Calculated band gap, electron affinity and ionisation energy for films with (110) faces that contain sulfur

I calculated the band gap, electron affinity and ionisation energy of 11 films with (110) faces that contain sulfur with PBEsol in VASP, and the table below lists the results.

```
crystal         crystal structure                     film  band gap (eV)  electron affinity (eV)  ionisation energy (eV)
CsKS(110)            half-Heusler                   10.9 Å          1.803                   1.392                   3.195
BaSrS2(110)                     –   8 Å, Ba at the surface          2.096                   1.501                   3.597
LaSO(110)                    Cmce                    8.0 Å          1.931                   1.718                   3.649
Li2S(110)            antifluorite                   10.1 Å          3.374                   2.039                   5.413
MgS(110)                rock salt                    9.2 Å          1.419                   3.535                   4.954
Pb5TeS4(110)                 I4/m                   13.4 Å          0.788                   3.537                   4.325
ReMoTe2S2(110)               Imm2                   10.0 Å          0.167                   4.544                   4.711
Ba3Pb2S5(110)                   –  11 Å, Pb at the surface          0.597                   4.631                   5.228
Hg3SeS2(110)                    –  12 Å, Se at the surface          0.319                   4.952                   5.270
SnSeS(110)                 I4_1md                   10.6 Å          0.513                   5.278                   5.790
PtSnS4(110)                  Imma                    5.1 Å          0.328                   5.317                   5.645
```

As a rule, a larger electron affinity goes with a smaller band gap in this table. Li2S(110) does not fit this: its electron affinity is larger than that of CsKS(110) (2.039 eV against 1.392 eV), yet its band gap is larger (3.374 eV against 1.803 eV). A further exception appears when I compare SnSeS(110) with ReMoTe2S2(110). SnSeS(110) has the larger electron affinity of the two, 5.278 eV against 4.544 eV, yet the band gap of SnSeS(110) is larger, with 0.513 eV against 0.167 eV for ReMoTe2S2(110).